For 17 elemental crystals, the elastic constant C12, shear modulus, mean nearest-neighbour distance and elastic constant C11 were calculated with r2SCAN+rVV10 using VASP 6.6.1, and the results are given below.

| crystal | structure | C12 (GPa) | shear modulus (GPa) | mean nearest-neighbour distance (Å) | C11 (GPa) |
|---|---|---|---|---|---|
| Pb | diamond | 28 | 9.62 | 2.98 | 39.51 |
| Sn | Pm-3m | 15 | 18.71 | 3.04 | 140.50 |
| Sn | diamond | 34 | 24.96 | 2.83 | 69.05 |
| Al | hcp | 67 | 30.71 | 2.82 | 143.88 |
| Ag | fcc | 101 | 33.83 | 2.89 | 136.56 |
| Ti | fcc | 104 | 39.43 | 2.90 | 138.81 |
| Pd | fcc | 180 | 44.36 | 2.76 | 228.76 |
| Ge | diamond | 49 | 54.87 | 2.45 | 129.14 |
| Cu | fcc | 154 | 60.18 | 2.52 | 212.44 |
| Si | diamond | 63 | 68.97 | 2.35 | 169.15 |
| Ta | bcc | 168 | 69.16 | 2.86 | 280.51 |
| Ni | fcc | 180 | 109.52 | 2.45 | 318.24 |
| Co | fcc | 186 | 112.09 | 2.47 | 297.80 |
| C | R-3m | 189 | 122.58 | 1.42 | 1110.12 |
| Rh | fcc | 208 | 167.25 | 2.68 | 458.72 |
| Ir | fcc | 260 | 243.05 | 2.72 | 645.27 |
| Os | hcp | 256 | 279.40 | 2.68 | 799.41 |

Among the listed crystals, the elastic constant C12 of Ir is highest and that of Sn (Pm-3m) is lowest, with 260 GPa and 15 GPa respectively. In general, a higher elastic constant C12 goes with a higher elastic constant C11 in this table, although the relation does not hold for every pair.

An exception to this tendency is Ti: its elastic constant C12 is higher than that of Si (104 GPa against 63 GPa), yet its elastic constant C11 is lower (138.81 GPa against 169.15 GPa). A similar elastic constant C12 does not imply a similar elastic constant C11, as seen for Co (186 GPa, 297.80 GPa) and C (189 GPa, 1110.12 GPa).